### Crystals of three elements: maximum zone-centre phonon frequency without LO shift and band gap

For 8 crystals of three elements, the maximum zone-centre phonon frequency without LO shift and band gap were calculated with PBEsol using VASP 6.6.1. The results are collected in the following table.

```
crystal	structure	max. phonon at Γ, no LO shift (cm⁻¹)	band gap (eV)
KAuF4	I4/mcm	587.5	2.368
InNi3N	Pm-3m	539.6	0.000
BaMoS4	I4_1/a	492.5	0.964
Mo2Si3Ge	P4mm	424.6	0.000
CoIrSi2	P2_1	423.0	0.000
Ca3SeO2	I4/mmm	413.6	2.077
NiAg5Sn2	Pmm2	180.6	0.000
TlAgI2	I4/mcm	137.4	1.230
```

The table does not suggest any clear connection between the band gap and the maximum zone-centre phonon frequency without LO shift.